Let's look at 10 crystals of three elements. We use UPET with PET-MAD-S 1.6+D3(BJ) to calculate their volume per atom and density, and the table sums them up. The mean atomic mass in the table doesn't come from the calculations. We get it straight from the formula.

| crystal | structure | mean atomic mass (u) | volume per atom (Å³) | density (g/cm³) |
|---|---|---|---|---|
| BiSb3Te6 | R3m | 133.99 | 33.38 | 6.7 |
| Bi2TeSe2 | C2/m | 140.70 | 30.70 | 7.6 |
| ZnIn2Se4 | I-42m | 87.27 | 26.89 | 5.4 |
| Hf5Se8S2 | P-3m1 | 105.89 | 24.49 | 7.2 |
| GaAlAs2 | Pmc2_1 | 61.64 | 22.55 | 4.5 |
| MoTeS | P6_3mc | 85.20 | 21.10 | 6.7 |
| LaClO | P4/nmm | 63.45 | 19.24 | 5.5 |
| W3MoS8 | P-6m2 | 75.33 | 17.93 | 7.0 |
| Mg3ZnO4 | R-3m | 25.29 | 9.27 | 4.5 |
| MgH6C2 | P2_1/c | 6.04 | 8.18 | 1.2 |

BiSb3Te6 has the largest volume per atom in the table, 33.38 Å³, and MgH6C2 has the smallest, 8.18 Å³. When the volume per atom goes up, the mean atomic mass mostly goes up with it. Not every pair follows it. GaAlAs2 has a volume per atom of 22.55 Å³ and W3MoS8 one of 17.93 Å³, but the mean atomic mass of GaAlAs2 is 61.64 u, which is lower than the 75.33 u of W3MoS8.